Table: defect formation energy, outward shift of the neighbours and gap between filled and empty levels for point defects in crystals that contain zinc

The table lists 8 point defects in crystals that contain zinc. For each, the defect formation energy, outward shift of the neighbours and gap between filled and empty levels come from PBEsol calculations run in the unnamed plane-wave code.

| crystal | crystal structure | defect | defect formation energy (eV) | mean outward shift of neighbours (Å) | gap between filled and empty levels (eV) |
|---|---|---|---|---|---|
| Zn2InCuSe4 | I-42m | Se vacancy, cell of 31 atoms | 2.573 | 0.016 | 0.65 |
| ScZn3GaO6 | R3m | O vacancy (site 1 of 6), cell of 32 atoms | 4.081 | −0.133 | 1.94 |
| MgZn6Te2Se5 | R3m | Se vacancy (site 3 of 5), cell of 41 atoms | 3.629 | −0.280 | 0.40 |
| Mg2ZnCdO4 | Pmm2 | O vacancy (site 2 of 4), cell of 31 atoms | 5.026 | −0.017 | 1.90 |
| Zn2CdS3 | I-4m2 | S vacancy (next to 4 Zn), cell of 29 atoms | 3.813 | −0.231 | 1.87 |
| MgZn5Te3Se3 | P3m1 | Mg-on-Te antisite (next to 3 Mg and 1 Zn), cell of 36 atoms | 3.627 | 0.017 | 0.09 |
| Mg3Zn2S5 | I4/mmm | Mg vacancy (site 2 of 2), cell of 49 atoms | 4.798 | 0.080 | 0.00 |
| Zn3TeO6 | R3 | Zn vacancy (site 1 of 3), cell of 39 atoms | 5.561 | 0.116 | 0.00 |

As a tendency, a larger gap between filled and empty levels goes with a smaller outward shift of the neighbours. The O vacancy in Mg2ZnCdO4 and the Se vacancy in MgZn6Te2Se5 go against this. The gap between filled and empty levels of the O vacancy in Mg2ZnCdO4 is larger (1.90 eV against 0.40 eV), but its outward shift of the neighbours is larger (−0.017 Å against −0.280 Å). The outward shift of the neighbours is largest for the Zn vacancy in Zn3TeO6 (0.116 Å) and smallest for the Se vacancy in MgZn6Te2Se5 (−0.280 Å). With gaps between filled and empty levels of 1.90 eV and 1.87 eV, the O vacancy in Mg2ZnCdO4 and the S vacancy in Zn2CdS3 are close in gap between filled and empty levels, yet their outward shifts of the neighbours of −0.017 Å and −0.231 Å are not. Each defect is neutral, and its energy is taken relative to the pure elements with which atoms are exchanged.